Crystals of four elements: Young's modulus, minimum direct gap and Debye temperature

The table below lists the Young's modulus, minimum direct gap and Debye temperature of 16 crystals of four elements, all calculated with HSE06 in the unnamed code. Whether each of these crystals can be made is not something this type of calculation can show, and some of them exist only on paper.

```
crystal,structure,Young's modulus (GPa),minimum direct gap (eV),elastic Debye temperature (K)
YGaCO,P6_3mc,250.2,3.5,582.3
Al3CuP2Te2,P-4m2,90.0,1.4,340.2
Sr6SiGeO2,P4/mmm,98.2,0.3,347.6
YAlCO,P6_3mc,269.9,3.1,688.3
Ba2TaGaO6,Fm-3m,233.4,5.6,479.2
YInCO,P6_3mc,195.9,2.0,469.4
YScCO,P6_3mc,183.4,2.2,538.8
AlGaAu2O4,R-3m,186.6,2.6,391.7
TiGeN2O,Cc,114.8,4.1,470.0
Ba2AgSbO6,I4/m,110.9,2.2,336.8
NaZn2AlTe4,I-42m,37.2,2.1,184.8
HfZn2SiO6,R3,291.1,5.4,610.5
Zn2AlAgTe4,I-42m,54.9,2.0,212.0
Ga2CuPS2,I-4m2,108.3,1.6,389.9
ZrMnIrGe,F-43m,272.5,1.8,409.6
InSb2BrO4,P4/mmm,105.1,2.6,328.6
```

Of the crystals in the table, HfZn2SiO6 has the highest Young's modulus (291.1 GPa) and NaZn2AlTe4 has the lowest Young's modulus (37.2 GPa). Crystals whose Debye temperature is higher mostly turn out to have a higher Young's modulus as well. YScCO and ZrMnIrGe are a case where the tendency fails, since YScCO has the higher Debye temperature (538.8 K compared with 409.6 K) but a Young's modulus that is lower (183.4 GPa compared with 272.5 GPa). A further exception is found with Al3CuP2Te2 and InSb2BrO4. Here Al3CuP2Te2 has the higher Debye temperature (340.2 K against 328.6 K), yet its Young's modulus is lower than that of InSb2BrO4 (90.0 GPa against 105.1 GPa).